## A table of crystals that contain carbon with their mean nearest-neighbour distance, longitudinal speed of sound, elastic constant C12 and Poisson's ratio

Here are 12 crystals that contain carbon. For each one the table gives the mean nearest-neighbour distance, longitudinal speed of sound, elastic constant C12 and Poisson's ratio. These are calculated values, from SevenNet-0 runs in SevenNet.

| crystal | structure | mean nearest-neighbour distance (Å) | longitudinal speed of sound (km/s) | C12 (GPa) | Poisson's ratio |
|---|---|---|---|---|---|
| Cd2Co6CN | P4/mmm | 2.045 | 5.35 | 115 | 0.33 |
| HfTaSiC | R3m | 2.350 | 4.88 | 109 | 0.32 |
| HfTa2Nb2C5 | R3m | 2.247 | 6.46 | 187 | 0.30 |
| Zr2CO | P6_3/mmc | 2.313 | 6.57 | 126 | 0.33 |
| TiWC2 | P4/mmm | 2.121 | 6.73 | 291 | 0.38 |
| Nb6CN2 | P312 | 2.185 | 6.77 | 217 | 0.38 |
| V6CN2 | P-31m | 2.012 | 8.08 | 252 | 0.39 |
| Hf2PC | R3m | 2.235 | 4.22 | 94 | 0.41 |
| NbC | zinc blende | 2.106 | 6.55 | 181 | 0.41 |
| Zr4HfP3C2 | R-3m | 2.472 | 6.19 | 89 | 0.27 |
| Ti2Si3C5 | P3m1 | 1.928 | 9.14 | 148 | 0.37 |
| ZrTiC2 | P4/mmm | 2.272 | 8.99 | 198 | 0.24 |

Compare the longitudinal speed of sound with the elastic constant C12. In most cases the crystal whose longitudinal speed of sound is higher also has the higher elastic constant C12. Compare Ti2Si3C5 and TiWC2. Ti2Si3C5 has the higher longitudinal speed of sound, 9.14 km/s against 6.73 km/s. But its elastic constant C12, 148 GPa, is lower than the 291 GPa of TiWC2.

Another counter-example is Zr2CO compared with HfTa2Nb2C5. The higher longitudinal speed of sound belongs to Zr2CO, with 6.57 km/s against 6.46 km/s. Even so, Zr2CO has an elastic constant C12 of 126 GPa, which is lower than the 187 GPa of HfTa2Nb2C5. Of all the crystals here, Ti2Si3C5 has the highest longitudinal speed of sound: 9.14 km/s. At the other end sits Hf2PC, with 4.22 km/s. The mean longitudinal speed of sound is 8.29 km/s for the 3 crystals that contain titanium, and 6.12 km/s for the rest.